Values of band gap and mean nearest-neighbour distance in a set of films with (11-20) faces

We calculated the band gap and mean nearest-neighbour distance of 10 films with (11-20) faces with r2SCAN, using VASP, and list them in the following table.

| crystal | crystal structure | film | band gap (eV) | mean nearest-neighbour distance (Å) |
|---|---|---|---|---|
| CdGeO3(11-20) | R-3c | 7.9 Å | 1.5 | 1.93 |
| Ta2C(11-20) | CdI2 type | 4.6 Å | 0.0 | 2.10 |
| AlGa2As3(11-20) | P3m1 | 6.0 Å | 0.6 | 2.44 |
| NiSb(11-20) | NiAs type | 7.8 Å | 0.0 | 2.51 |
| MgCdSe2(11-20) | R-3m | 3.9 Å | 1.7 | 2.53 |
| Zn2HgTe3(11-20) | P3m1 | 8.8 Å | 1.6 | 2.64 |
| CaCuSb(11-20) | P6_3/mmc | 4.4 Å | 1.3 | 2.64 |
| Hg2TeSe(11-20) | R3m | 6.9 Å | 0.9 | 2.68 |
| Al2In(11-20) | CdI2 type | 7.5 Å | 0.0 | 2.81 |
| Zr(11-20) | hcp | 9.6 Å | 0.0 | 3.06 |

CdGeO3(11-20) sits at the bottom of the mean nearest-neighbour distance range with 1.93 Å, and Zr(11-20) at the top with 3.06 Å. Compared across the table, mean nearest-neighbour distance and band gap follow no evident pattern. For NiSb(11-20) and MgCdSe2(11-20), the mean nearest-neighbour distance is almost the same, 2.51 Å and 2.53 Å, whereas the band gap is clearly different, 0.0 eV and 1.7 eV.